The table below lists the minimum direct gaps of 11 crystals of three elements, calculated with rev-vdW-DF2 in CP2K. The geometries used here come from an earlier relaxation with r2SCAN+D3(BJ). The mean atomic mass follows from the formula alone and was not calculated.

| crystal | structure | mean atomic mass (u) | minimum direct gap (eV) |
|---|---|---|---|
| WTeSe | P6_3mc | 130.1 | 1.29 |
| Sb2Te2Se | R3m | 115.5 | 0.42 |
| TiGeTe6 | C2/m | 110.8 | 0.39 |
| Hf4SeS7 | P3m1 | 84.8 | 1.40 |
| HfPtS4 | P2/m | 83.6 | 0.98 |
| HfSn3S8 | P-3m1 | 65.9 | 0.61 |
| BaSnF4 | P4/nmm | 55.3 | 3.62 |
| AlB7As8 | Fmm2 | 43.9 | 0.66 |
| NbCl3O | P4_2/mnm | 43.1 | 2.37 |
| AlBN2 | Pmm2 | 16.5 | 2.58 |
| AlB7N8 | Fmm2 | 13.4 | 3.68 |

The mean atomic mass and the minimum direct gap broadly move in opposite directions. Crystals with a higher mean atomic mass mostly have a smaller minimum direct gap. An exception is WTeSe: its mean atomic mass (130.1 u) is higher than that of HfSn3S8 (65.9 u), yet its minimum direct gap (1.29 eV) is larger than that of HfSn3S8 (0.61 eV). A mean minimum direct gap of 0.70 eV is found for the 3 crystals that contain tellurium, compared with 1.99 eV for the remainder. Of the crystals listed, AlB7N8 has the largest minimum direct gap, at 3.68 eV, while TiGeTe6 has the smallest, at 0.39 eV. AlB7As8 and NbCl3O are practically equal in mean atomic mass (43.9 u, 43.1 u) yet differ clearly in minimum direct gap (0.66 eV, 2.37 eV).